Calculations with optB86b-vdW in VASP provided the volumes per atom of 9 crystals that contain titanium, which are presented in the following table. Unlike the other columns, the mean atomic mass is not a result of the calculations but is obtained from the formula of each crystal.

```
crystal	volume per atom (Å³)	mean atomic mass (u)
TiCo (R-3m)	13.2	53
TiIr7 (Fm-3m)	14.4	174
Ti4Cr2AlSn (R-3m)	15.4	55
TiSnF6 (Fm-3m)	19.4	35
TiO2 (P6_222)	19.9	27
HfTiSe2S2 (P3m1)	21.9	75
TiSnSe2S2 (P3m1)	22.6	65
TiSnCl6 (Fm-3m)	33.6	47
TiSnBr6 (Fm-3m)	39.7	81
```

- The volume per atom ranges from 13.2 Å³ for TiCo to 39.7 Å³ for TiSnBr6.
- Taken across the table, mean atomic mass and volume per atom vary without any evident pattern between them.
- Averaged over the 5 crystals that contain tin, the volume per atom is 26.1 Å³. The remaining crystals average 17.3 Å³.
- Moving down the group for the element that varies gives TiSnF6 19.4 Å³, TiSnCl6 33.6 Å³, TiSnBr6 39.7 Å³, with an increase in volume per atom at every step.